Data set on sheets that contain titanium: density of states near the Fermi level, work function and layer spacing

In the table, 12 sheets that contain titanium are listed together with their density of states near the Fermi level, work function and layer spacing, obtained from rev-vdW-DF2 calculations performed in VASP 6.6.1.

| crystal | form | DOS within 0.2 eV of the Fermi level (states/eV per atom) | work function (eV) | layer spacing (Å) |
|---|---|---|---|---|
| TiCl3 | 2 layers | 0.69 | 5.37 | 5.87 |
| Zr2TiWSe8 | 2 layers | 0.54 | 5.29 | 6.13 |
| TiTe2 | 3 layers | 0.50 | 5.09 | 6.60 |
| Ti2PTe2 | turned 180°, Te over Te | 0.48 | 5.14 | 10.28 |
| TiCrTe4 | 2 layers | 0.41 | 5.13 | 6.66 |
| TiCrS4 | 2 layers | 0.34 | 6.15 | 5.63 |
| TiSe2 | parallel, Se over a deeper Se | 0.31 | 5.53 | 6.05 |
| TiSn2Se6 | 2 layers | 0.27 | 5.91 | 6.11 |
| Zr2TiSe6 | 2 layers | 0.16 | 5.56 | 6.10 |
| Hf2TiSe6 | 2 layers | 0.16 | 5.51 | 6.13 |
| Zr2HfTiSe8 | 2 layers | 0.12 | 5.55 | 6.12 |
| HfTiSe2S2 | 2 layers | 0.12 | 5.67 | 5.98 |

The layer spacings range from 5.63 Å for TiCrS4 to 10.28 Å for Ti2PTe2. An inverse relation between work function and layer spacing is observed: a larger work function mostly goes with a smaller layer spacing.

This does not hold for TiSn2Se6 compared with TiCl3. With a larger work function, 5.91 eV versus 5.37 eV, TiSn2Se6 nonetheless has a larger layer spacing, 6.11 Å versus 5.87 Å. For Ti2PTe2 and TiCrTe4, the work functions agree closely (5.14 eV and 5.13 eV), while the layer spacing is 10.28 Å for the first and 6.66 Å for the second.